### Table of bulk modulus, formation energy and shear modulus for crystals of space group Aem2

Below are the bulk modulus, formation energy and shear modulus for 9 crystals of space group Aem2. All values were calculated with SevenNet-l3i5 using SevenNet.

| crystal | bulk modulus (GPa) | formation energy (eV/atom) | shear modulus (GPa) |
|---|---|---|---|
| Mg6BiSbAs2 | 38 | -0.409 | 17.37 |
| Cu2HgSnTe4 | 41 | -0.159 | 13.94 |
| ZnCu2GeTe4 | 45 | -0.169 | 15.38 |
| BaTiSnPbO6 | 47 | -2.216 | 31.82 |
| AlGaAg2Se4 | 48 | -0.493 | 13.94 |
| CdGeAs2 | 48 | -0.075 | 15.66 |
| GaCuHg2S4 | 60 | -0.349 | 19.27 |
| La2TeSO2 | 69 | -2.552 | 28.31 |
| TaNbW2Mo2 | 253 | -0.110 | 56.77 |

For the formation energy, the extremes are CdGeAs2 at -0.075 eV/atom and La2TeSO2 at -2.552 eV/atom. The formation energy and the shear modulus show no clear relation in this table.